## Overview of surface energy and minimum direct gap in films that contain gallium

This table collects 20 films that contain gallium. Their surface energy and minimum direct gap were calculated with VASP 6.6.1 at the PBE level.

```json
[
  {"crystal": "Ga3SbAs2(010)", "crystal structure": "Imm2", "film": "12.6 Å", "surface energy (J/m²)": 0.562, "minimum direct gap (eV)": 0.540},
  {"crystal": "Al3Ga2As2P3(100)", "crystal structure": "Imm2", "film": "5.9 Å", "surface energy (J/m²)": 0.803, "minimum direct gap (eV)": 0.686},
  {"crystal": "Ga2In3As5(100)", "crystal structure": "I-4m2", "film": "6.4 Å", "surface energy (J/m²)": 0.514, "minimum direct gap (eV)": 0.708},
  {"crystal": "CaGaGeH(11-20)", "crystal structure": "P3m1", "film": "10.4 Å", "surface energy (J/m²)": 0.731, "minimum direct gap (eV)": 0.709},
  {"crystal": "GaAs(110)", "crystal structure": "zinc blende", "film": "14.3 Å", "surface energy (J/m²)": 0.573, "minimum direct gap (eV)": 0.762},
  {"crystal": "Ga2InN3(010)", "crystal structure": "Imm2", "film": "10.0 Å", "surface energy (J/m²)": 1.566, "minimum direct gap (eV)": 0.900},
  {"crystal": "GaP(110)", "crystal structure": "zinc blende", "film": "5.8 Å", "surface energy (J/m²)": 0.792, "minimum direct gap (eV)": 0.922},
  {"crystal": "Ga3As2P(010)", "crystal structure": "Imm2", "film": "18.0 Å", "surface energy (J/m²)": 0.570, "minimum direct gap (eV)": 0.949},
  {"crystal": "GaCuSe2(110)", "crystal structure": "I-42d", "film": "6.0 Å", "surface energy (J/m²)": 0.298, "minimum direct gap (eV)": 1.030},
  {"crystal": "Al3Ga2As3P2(100)", "crystal structure": "Imm2", "film": "8.0 Å", "surface energy (J/m²)": 0.716, "minimum direct gap (eV)": 1.227},
  {"crystal": "Al2Ga2InAs5(11-20)", "crystal structure": "R3m", "film": "8.2 Å", "surface energy (J/m²)": 0.546, "minimum direct gap (eV)": 1.258},
  {"crystal": "Al3GaSb4(11-20)", "crystal structure": "R3m", "film": "4.4 Å", "surface energy (J/m²)": 0.424, "minimum direct gap (eV)": 1.443},
  {"crystal": "Al2Ga2InAs2P3(010)", "crystal structure": "Cm", "film": "8.0 Å", "surface energy (J/m²)": 0.648, "minimum direct gap (eV)": 1.476},
  {"crystal": "Ga2AsP(100)", "crystal structure": "C2/m", "film": "6.6 Å", "surface energy (J/m²)": 0.608, "minimum direct gap (eV)": 1.583},
  {"crystal": "Al2GaAsP2(010)", "crystal structure": "Imm2", "film": "17.8 Å", "surface energy (J/m²)": 0.914, "minimum direct gap (eV)": 1.633},
  {"crystal": "Ga2InP3(110)", "crystal structure": "Cmc2_1", "film": "7.8 Å", "surface energy (J/m²)": 0.564, "minimum direct gap (eV)": 1.819},
  {"crystal": "GaCuS2(11-20)", "crystal structure": "P3m1", "film": "3.8 Å", "surface energy (J/m²)": 0.175, "minimum direct gap (eV)": 1.885},
  {"crystal": "AlGaInP3(010)", "crystal structure": "Cm", "film": "4.0 Å", "surface energy (J/m²)": 0.564, "minimum direct gap (eV)": 2.082},
  {"crystal": "Al2GaAs2N(100)", "crystal structure": "Imm2", "film": "3.8 Å", "surface energy (J/m²)": 0.413, "minimum direct gap (eV)": 2.395},
  {"crystal": "MgScGaO4(11-20)", "crystal structure": "R3m", "film": "8.3 Å", "surface energy (J/m²)": 1.135, "minimum direct gap (eV)": 3.081}
]
```

The highest surface energy in this set belongs to Ga2InN3(010) (1.566 J/m²). The lowest belongs to GaCuS2(11-20) (0.175 J/m²). We see no clear connection between surface energy and minimum direct gap across these crystals. Similar surface energy does not guarantee similar minimum direct gap: Ga3SbAs2(010) has 0.562 J/m² and 0.540 eV, while Ga2InP3(110) has 0.564 J/m² and 1.819 eV.